We calculated the volume per atom and density of 16 crystals of space group I-4m2 that contain germanium with PBEsol, using VASP, and the results are collected in the table. Unlike the other columns, the mean atomic mass needs no calculation beyond the chemical formula.

| crystal | volume per atom (Å³) | mean atomic mass (u) | density (g/cm³) |
|---|---|---|---|
| SiGeO4 | 9.580 | 27.5 | 4.8 |
| GeO2 | 17.420 | 34.9 | 3.3 |
| ZrNbGe2O8 | 11.527 | 38.1 | 5.5 |
| Si4Ge2SnC3 | 15.157 | 41.2 | 4.5 |
| YInMoGeS8 | 23.878 | 52.4 | 3.6 |
| Si2Ge2SnC | 18.840 | 55.4 | 4.9 |
| Hf2GeSnO8 | 12.194 | 56.4 | 7.7 |
| GeSb2S4 | 22.447 | 63.5 | 4.7 |
| SiGe5 | 22.264 | 65.2 | 4.9 |
| Si2Ge3Sn | 23.448 | 65.5 | 4.6 |
| NbRuGe2 | 15.181 | 84.8 | 9.3 |
| GeSb2Se4 | 25.419 | 90.3 | 5.9 |
| SrAuPdGe2 | 20.150 | 107.3 | 8.8 |
| GaGeSbTe4 | 28.494 | 110.6 | 6.4 |
| Ge2SnPb2C | 25.944 | 115.1 | 7.4 |
| GeSb2Te4 | 30.712 | 118.1 | 6.4 |

No crystal in the table exceeds GeSb2Te4 in volume per atom, which reaches 30.712 Å³ there, and none falls below SiGeO4, at 9.580 Å³. There is a tendency here: where the mean atomic mass is higher, the volume per atom is mostly larger as well. The tendency does not always hold. For NbRuGe2 the mean atomic mass is 84.8 u, for YInMoGeS8 it is 52.4 u. The volume per atom of NbRuGe2 is 15.181 Å³, which is smaller than the 23.878 Å³ of YInMoGeS8.